**Crystals of space group Immm and their calculated formation energy and volume per atom**

The table lists the formation energy and volume per atom of 12 crystals of space group Immm, as calculated with PW91 in SIESTA 5.4.2. The mean atomic mass given in the table is derived from the formula, not from the calculations.

| crystal | mean atomic mass (u) | formation energy (eV/atom) | volume per atom (Å³) |
|---|---|---|---|
| Li4AgCl5 | 31 | -1.794 | 18.3 |
| Co2NiSi6 | 38 | -0.399 | 13.1 |
| ZrCo2Si6 | 42 | -0.375 | 14.6 |
| HfGeSn2O8 | 51 | -1.986 | 12.2 |
| AlMo3 | 79 | -0.095 | 15.6 |
| K4AgCl5 | 44 | -1.932 | 29.3 |
| HfTa2C3 | 96 | -0.849 | 11.6 |
| Co2PdSi6 | 44 | -0.329 | 14.1 |
| Na4AgCl5 | 38 | -1.803 | 22.7 |
| Mg2ZnO3 | 27 | -2.392 | 9.9 |
| Co2PtSi6 | 53 | -0.402 | 14.2 |
| Rb4AgCl5 | 63 | -1.921 | 32.7 |

- No systematic connection is found between the mean atomic mass and the volume per atom of the crystals listed.
- The mean volume per atom amounts to 25.8 Å³ among the 4 crystals that contain silver and to 13.2 Å³ among the rest.
- The volume per atom ranges from 9.9 Å³ for Mg2ZnO3 to 32.7 Å³ for Rb4AgCl5.
- In the series Co2NiSi6 13.1 Å³, Co2PdSi6 14.1 Å³, Co2PtSi6 14.2 Å³, a single element is replaced by the next one down its group, and the volume per atom rises at each step.